# Point defects in crystals that contain selenium, change in volume per atom and distance to the site's neighbours

The change in volume per atom and distance to the site's neighbours in this table come from PBE+D3(BJ) calculations in GPAW 26.7.0 and cover 12 point defects in crystals that contain selenium.

| crystal | crystal structure | defect | change in volume (%) | mean distance to neighbours (Å) |
|---|---|---|---|---|
| Mo2SeS3 | P3m1 | Bi-doped, cell of 24 atoms | 1.85 | 2.8707 |
| TaMoSe4 | P-6m2 | Te-doped, cell of 24 atoms | 1.49 | 2.7635 |
| GaIn3Se4 | P3m1 | Te-doped, cell of 32 atoms | 1.37 | 2.7946 |
| Se | P3_121 | 3.7% Cl | 1.32 | 2.7581 |
| W2TeSe3 | Pmn2_1 | 8.33% I | 1.32 | 2.7968 |
| SiSeS | P3m1 | Ga-doped, cell of 27 atoms | 1.03 | 2.4991 |
| Al3Ga5Se8 | P3m1 | Ge-doped, cell of 48 atoms | 0.31 | 2.5759 |
| Ga3InSe4 | P3m1 | Fe-doped, cell of 32 atoms | −0.87 | 2.3907 |
| TaMoSeS3 | P3m1 | Re-doped, cell of 24 atoms | −1.15 | 2.4034 |
| Bi3TeSe2 | P-3m1 | 8.33% P | −1.23 | 2.7438 |
| Ga4Se3S | P3m1 | Fe-doped, +2% biaxial strain in the (0001) plane, cell of 32 atoms | −1.44 | 2.3824 |
| Ga4TeSe3 | P3m1 | 16.7% Cl | −1.95 | 2.6803 |

Change in volume per atom ranges from −1.95 % for Ga4TeSe3 with 16.7% Cl up to 1.85 % for Bi-doped Mo2SeS3. Crystals with a larger distance to the site's neighbours mostly have a larger change in volume per atom as well, though not in every case. Ga4TeSe3 with 16.7% Cl does not fit the trend. Compared with Fe-doped Ga3InSe4, its distance to the site's neighbours is larger (2.6803 Å against 2.3907 Å), while its change in volume per atom is smaller (−1.95 % against −0.87 %). I would not tell Se with 3.7% Cl and Bi3TeSe2 with 8.33% P apart by distance to the site's neighbours (2.7581 Å and 2.7438 Å), but their change in volume per atom values, 1.32 % and −1.23 %, differ clearly.